Table of minimum direct gaps for crystals of space group R-3m

Calculations with GLLB-SC in GPAW gave minimum direct gaps for 7 crystals of space group R-3m. The table collects the results. The crystal structures had been relaxed beforehand with PBE+D3(BJ). No calculation enters the mean atomic mass. It is fixed by the composition.

| crystal | mean atomic mass (u) | minimum direct gap (eV) |
|---|---|---|
| MgCl2 | 31.74 | 9.472 |
| GeC | 42.32 | 2.211 |
| GaS | 50.89 | 2.553 |
| CdCl2 | 61.10 | 6.051 |
| Sb2TeSe2 | 105.81 | 0.489 |
| Bi2Se3 | 130.97 | 0.635 |
| Bi2Te2Se | 150.43 | 0.316 |

In most pairs of crystals, the one with the higher mean atomic mass has the smaller minimum direct gap. Compare CdCl2 with GeC. The mean atomic mass of CdCl2 is higher: 61.10 u against 42.32 u. The minimum direct gap of CdCl2 is larger: 6.051 eV against 2.211 eV. In the table, 3 crystals contain selenium. Their mean minimum direct gap is 0.480 eV, against 5.072 eV for the rest. At 9.472 eV, MgCl2 has the largest minimum direct gap in the table. At the other end stands Bi2Te2Se, with 0.316 eV.